# Calculated density, volume per atom and band gap of crystals that contain gallium

The table below lists the density, volume per atom and band gap of 10 crystals that contain gallium, as calculated with r2SCAN+rVV10 in the unnamed code.

```
crystal     structure  density (g/cm³)  volume per atom (Å³)  band gap (eV)
GaCu6Sn         P-6m2             9.13                  12.9            0.0
Nb6AlGa          Pm-3             7.91                  17.2            0.0
Ga3AlN4          R-3m             6.71                   9.0            2.0
Ba6GaBiO2      P4/mmm             5.94                  31.7            0.0
GaInSbAs          R3m             5.60                  28.3            0.2
Sc2Ga5InN8      P-42m             5.52                  12.5            2.4
GaInAs2          P3m1             5.49                  25.3            0.2
YScAl3GaN6         C2             5.08                  10.0            2.2
ScGaO3             Cm             4.65                  11.6            3.7
MgAlGaO4         Imma             4.46                   9.8            4.8
```

- As a rule, though not always, the crystals whose band gap is larger are those whose density is lower.
- Not every pair fits, however. For Ga3AlN4 and GaInSbAs the band gap is 2.0 eV and 0.2 eV, and the density is 6.71 g/cm³ and 5.60 g/cm³, so the larger band gap here goes with the higher density.
- The mean density is 5.02 g/cm³ for the 3 crystals that contain oxygen and 6.49 g/cm³ for the rest of the table.
- Looking down the column for density, we find the highest value for GaCu6Sn (9.13 g/cm³) and the lowest for MgAlGaO4 (4.46 g/cm³).